# Maximum atomic spin moment, degree of spin polarisation near the Fermi level and density of states near the Fermi level of crystals that contain titanium

For 7 crystals that contain titanium, the maximum atomic spin moment, degree of spin polarisation near the Fermi level and density of states near the Fermi level were computed at the WC level in FLEUR MaX-R8.1 and are listed here. The crystal structures had been relaxed with PBEsol before these calculations.

```
crystal             max. spin moment of an atom (μB)  degree of spin polarisation (%)  DOS within 0.2 eV of the Fermi level (states/eV per atom)
TiVCrN3 (P3m1)                                   2.1                             4.46                                                       0.55
TiAlNiAg (P4mm)                                  0.3                             5.77                                                       0.85
TiNbCrN3 (P3m1)                                  2.1                             8.36                                                       0.40
HfTi2CrN4 (Cmmm)                                 1.4                            15.20                                                       0.41
TiTaO4 (Cmmm)                                    0.3                            27.06                                                       0.58
TiCo3 (Cu3Au type)                               0.9                            34.91                                                       1.40
TiFeO3 (R3c)                                     3.5                            99.91                                                       0.41
```

The maximum atomic spin moment and the density of states near the Fermi level mostly moved in opposite directions: where the maximum atomic spin moment was larger, the density of states near the Fermi level was usually lower. Comparing TiVCrN3 with HfTi2CrN4 gave an exception. TiVCrN3 had a larger maximum atomic spin moment, 2.1 μB against 1.4 μB, and still a density of states near the Fermi level that was higher, 0.55 states/eV per atom against 0.41 states/eV per atom.

The highest density of states near the Fermi level in the table was found for TiCo3, at 1.40 states/eV per atom. The lowest density of states near the Fermi level was that of TiNbCrN3, at 0.40 states/eV per atom. The 3 crystals that contain chromium had a mean density of states near the Fermi level of 0.45 states/eV per atom, the others one of 0.81 states/eV per atom.